**Change in volume per atom, substitution energy and distance to the site's neighbours of point defects in crystals that contain scandium: calculated values**

Please find below the change in volume per atom, substitution energy and distance to the site's neighbours of 12 point defects in crystals that contain scandium, which I calculated with SevenNet-0+D3(BJ) in SevenNet.

<table>
<tr><th>crystal</th><th>crystal structure</th><th>defect</th><th>change in volume (%)</th><th>substitution energy (eV)</th><th>mean distance to neighbours (Å)</th></tr>
<tr><td>Sc2TaNbO8</td><td>P2</td><td>Hf-doped, cell of 24 atoms</td><td>0.4</td><td>0.261</td><td>2.090</td></tr>
<tr><td>Sc4AlN5</td><td>R-3m</td><td>Cd-doped, cell of 40 atoms</td><td>2.5</td><td>4.420</td><td>2.277</td></tr>
<tr><td>ScAlN2</td><td>C2/m</td><td>C-doped, cell of 48 atoms</td><td>0.8</td><td>3.282</td><td>2.192</td></tr>
<tr><td>LaSc2AlO6</td><td>R3</td><td>Cd-doped, cell of 40 atoms</td><td>2.6</td><td>5.311</td><td>2.324</td></tr>
<tr><td>ScTa2AlO8</td><td>Imm2</td><td>P-doped, cell of 36 atoms</td><td>2.2</td><td>7.630</td><td>2.364</td></tr>
<tr><td>ScAlInN3</td><td>P3m1</td><td>O-doped, cell of 48 atoms</td><td>-0.5</td><td>-2.741</td><td>2.240</td></tr>
<tr><td>Sc2AlN3</td><td>P-3m1</td><td>O-doped, cell of 24 atoms</td><td>-1.1</td><td>-3.013</td><td>2.193</td></tr>
<tr><td>Sc2GaInN4</td><td>P2_1/m</td><td>Cd-doped, cell of 32 atoms</td><td>2.2</td><td>1.562</td><td>2.327</td></tr>
<tr><td>Sc2InN3</td><td>P-3m1</td><td>Pb-doped, cell of 36 atoms</td><td>1.8</td><td>1.879</td><td>2.441</td></tr>
<tr><td>Sc2GaN3</td><td>P-3m1</td><td>Al-doped, cell of 24 atoms</td><td>-0.8</td><td>-2.098</td><td>2.120</td></tr>
<tr><td>Y2ScInN4</td><td>P4mm</td><td>S-doped, cell of 32 atoms</td><td>3.4</td><td>0.523</td><td>2.535</td></tr>
<tr><td>ScInCu2O4</td><td>P-3m1</td><td>Cd-doped, −1% biaxial strain in the (0001) plane, cell of 32 atoms</td><td>0.2</td><td>1.608</td><td>2.269</td></tr>
</table>

Of the crystals in the table, S-doped Y2ScInN4 has the largest change in volume per atom, at 3.4 %, and O-doped Sc2AlN3 has the smallest change in volume per atom, at -1.1 %. The distance to the site's neighbours and the change in volume per atom tend to rise together: crystals with a larger distance to the site's neighbours mostly show a larger change in volume per atom. An exception can be seen in O-doped Sc2AlN3, whose distance to the site's neighbours (2.193 Å) is larger than that of Hf-doped Sc2TaNbO8 (2.090 Å), while its change in volume per atom (-1.1 %) is smaller than that of Hf-doped Sc2TaNbO8 (0.4 %). A further exception concerns Pb-doped Sc2InN3 and Cd-doped Sc4AlN5: Pb-doped Sc2InN3 has the larger distance to the site's neighbours of the two (2.441 Å against 2.277 Å), yet its change in volume per atom is smaller than that of Cd-doped Sc4AlN5 (1.8 % against 2.5 %). The distance to the site's neighbours is 2.192 Å for C-doped ScAlN2 and 2.193 Å for O-doped Sc2AlN3, practically the same. The change in volume per atom, by contrast, is 0.8 % and -1.1 % respectively.